Below are 14 crystals that contain iron with their effective electron mass and maximum atomic spin moment, each calculated with PBE using CP2K.

| crystal | structure | electron mass (mₑ) | max. spin moment of an atom (μB) |
|---|---|---|---|
| FeAsO3 | R3m | 4.485 | 3.969 |
| Ba4Nb2AlFeO12 | Amm2 | 0.686 | 4.115 |
| LaFe2BiO6 | R3 | 2.258 | 3.928 |
| InFeBi2O6 | R3 | 2.114 | 4.126 |
| La2FeBiO6 | R-3 | 0.872 | 4.130 |
| AlFeBi2O6 | R3 | 3.224 | 4.149 |
| FeSbO3 | R3c | 4.125 | 3.939 |
| ScAl2FeO6 | P-3m1 | 2.082 | 4.253 |
| AlFeAs2O6 | R3m | 3.307 | 4.185 |
| InFeO3 | R32 | 1.604 | 4.032 |
| Li2InFeO4 | I-4m2 | 6.783 | 4.026 |
| LuFeAg2O4 | C2/m | 1.119 | 4.161 |
| ScFeO3 | R32 | 4.343 | 4.197 |
| LaSc2FeO6 | R32 | 1.627 | 4.113 |

Of all the crystals listed, Li2InFeO4 has the largest effective electron mass (6.783 mₑ) and Ba4Nb2AlFeO12 the smallest (0.686 mₑ). The effective electron mass and the maximum atomic spin moment do not show any clear connection across these crystals. Taking only the 3 crystals that contain lanthanum, the mean effective electron mass is 1.586 mₑ. The remaining crystals average 3.079 mₑ.